This entry lists 8 crystals that contain tellurium together with their volume per atom and density, which I obtained from PET-OMAD-S calculations in UPET 0.3.1. The mean atomic mass is not a result of the calculations. It follows directly from the formula.

| crystal | volume per atom (Å³) | density (g/cm³) | mean atomic mass (u) |
|---|---|---|---|
| Zn4CdTeS4 (R3m) | 22.0 | 4.764 | 62.98 |
| Sc4Te2Se (R-3m) | 23.4 | 5.202 | 73.43 |
| Cd4TeSeS2 (Pm) | 27.8 | 5.382 | 90.04 |
| NaAg2BiTe4 (I-42m) | 35.4 | 5.617 | 119.76 |
| La4TeS3 (Pm-3m) | 27.0 | 5.995 | 97.43 |
| Ga2Tl2Te3Se (Cmcm) | 28.5 | 7.352 | 126.25 |
| GaTlTeSe (P4mm) | 24.8 | 8.040 | 120.17 |
| PbTe (Cmcm) | 34.0 | 8.180 | 167.40 |

The volume per atom ranges from 22.0 Å³ for Zn4CdTeS4 to 35.4 Å³ for NaAg2BiTe4. I see the mean atomic mass and the volume per atom rising together in most cases: a crystal with a higher mean atomic mass usually has a larger volume per atom.

Ga2Tl2Te3Se does not fit this: its mean atomic mass is higher than that of NaAg2BiTe4 (126.25 u against 119.76 u), yet its volume per atom is smaller (28.5 Å³ against 35.4 Å³). The mean atomic mass hardly differs between NaAg2BiTe4 (119.76 u) and GaTlTeSe (120.17 u), while the volume per atom does, 35.4 Å³ against 24.8 Å³. These results say nothing about whether each crystal can actually be made, and some exist only on paper.